The mean nearest-neighbour distance and surface energy of 8 films with (110) faces were calculated with MEAM in LAMMPS and are gathered in the table that follows.

| crystal | crystal structure | film | mean nearest-neighbour distance (Å) | surface energy (J/m²) |
|---|---|---|---|---|
| LiMg(110) | CsCl type | 4.8 Å | 3.055 | 0.522 |
| MnNi(110) | P4/mmm | 12.5 Å | 2.484 | 0.675 |
| AlNi(110) | CsCl type | 8.1 Å | 2.491 | 1.650 |
| AlN(110) | zinc blende | 7.7 Å | 1.874 | 1.799 |
| Co2Pd(110) | I4/mmm | 7.5 Å | 2.450 | 2.138 |
| NiPt(110) | P4/mmm | 3.8 Å | 2.547 | 2.164 |
| FeCo(110) | CsCl type | 4.0 Å | 2.420 | 2.380 |
| FePt(110) | P4/mmm | 5.7 Å | 2.601 | 2.764 |

The surface energy and the mean nearest-neighbour distance show no clear relation in this table. Of the crystals in the table, LiMg(110) has the largest mean nearest-neighbour distance, at 3.055 Å, and AlN(110) has the smallest, at 1.874 Å.